# Crystals of space group R-3c: densities

The table lists the densities of 9 crystals of space group R-3c, calculated with PBE in the unnamed plane-wave code. The mean atomic mass is not a calculated result. It follows directly from the formula.

\begin{tabular}{lrr}
\hline
crystal & density (g/cm³) & mean atomic mass (u) \\
\hline
Sn3Se2 & 5.98 & 103 \\
Sc3I2 & 4.55 & 78 \\
Sn3O2 & 6.62 & 78 \\
Ge3Se2 & 4.28 & 75 \\
K3Te2 & 2.95 & 74 \\
Si3Se2 & 2.81 & 48 \\
LiNbO3 & 4.52 & 30 \\
Mg2Si3 & 1.85 & 27 \\
Na2H3 & 1.17 & 10 \\
\hline
\end{tabular}

The mean atomic mass and the density tend to rise together: a higher mean atomic mass usually comes with a higher density. K3Te2 and LiNbO3 run counter to this tendency. The mean atomic mass of K3Te2 (74 u) exceeds that of LiNbO3 (30 u), whereas the density of K3Te2 (2.95 g/cm³) is lower than that of LiNbO3 (4.52 g/cm³). Density is mean atomic mass over volume per atom. The atoms of K3Te2 are heavier than those of LiNbO3, but the volume per atom of 41.9 Å³ against 10.9 Å³ is larger by more, so K3Te2 is less dense.